**Mean nearest-neighbour distance, formation energy and band gap of crystals that contain zinc**

The table below gives mean nearest-neighbour distance, formation energy and band gap for 6 crystals that contain zinc. All values were obtained from r2SCAN+rVV10 calculations carried out in the unnamed plane-wave code.

| crystal | structure | mean nearest-neighbour distance (Å) | formation energy (eV/atom) | band gap (eV) |
|---|---|---|---|---|
| MgZnO2 | R-3m | 2.10 | -2.3059 | 3.4 |
| Zn5PbTe3Se3 | P3m1 | 2.56 | -0.5638 | 0.0 |
| Mg2Zn4Se5S | P3m1 | 2.44 | -1.0409 | 2.1 |
| MgHf2ZnO6 | R3 | 2.03 | -3.1681 | 5.1 |
| MgZn3Cd2Se3S3 | P31m | 2.44 | -0.9251 | 1.5 |
| ZnSnTe2 | P-6m2 | 2.73 | -0.1745 | 1.0 |

Of all entries, ZnSnTe2 shows the highest formation energy and MgHf2ZnO6 the lowest, at -0.1745 eV/atom and -3.1681 eV/atom respectively. The formation energy and the mean nearest-neighbour distance broadly rise together: a higher formation energy usually goes with a larger mean nearest-neighbour distance.